Here you will find 7 crystals that contain silicon, each with its Fermi velocity and density of states near the Fermi level as calculated in Quantum ESPRESSO at the rVV10 level. All calculations start from structures that had already been relaxed with r2SCAN.

```
crystal     structure  mean Fermi velocity (×10⁵ m/s)  DOS within 0.2 eV of the Fermi level (states/eV per atom)
TaMoSi2          R-3m                             3.7                                                       0.90
TaWSi2           R-3m                             4.6                                                       0.74
HgPtSi   half-Heusler                             8.3                                                       0.47
LiPtSi   half-Heusler                             8.2                                                       0.44
PtSiPb   half-Heusler                             8.0                                                       0.43
CdPtSi   half-Heusler                             9.4                                                       0.43
ZnPtSi   half-Heusler                            10.0                                                       0.39
```

In general, where the Fermi velocity is higher, the density of states near the Fermi level is lower, with some exceptions. HgPtSi does not fit this tendency. Its Fermi velocity is higher than that of PtSiPb (8.3 ×10⁵ m/s against 8.0 ×10⁵ m/s), yet its density of states near the Fermi level is higher (0.47 states/eV per atom against 0.43 states/eV per atom). In the series ZnPtSi 10.0 ×10⁵ m/s, CdPtSi 9.4 ×10⁵ m/s, HgPtSi 8.3 ×10⁵ m/s, only one element changes, moving down its group, and the Fermi velocity goes down at every step. ZnPtSi has the highest Fermi velocity in the table, at 10.0 ×10⁵ m/s, and TaMoSi2 the lowest, at 3.7 ×10⁵ m/s.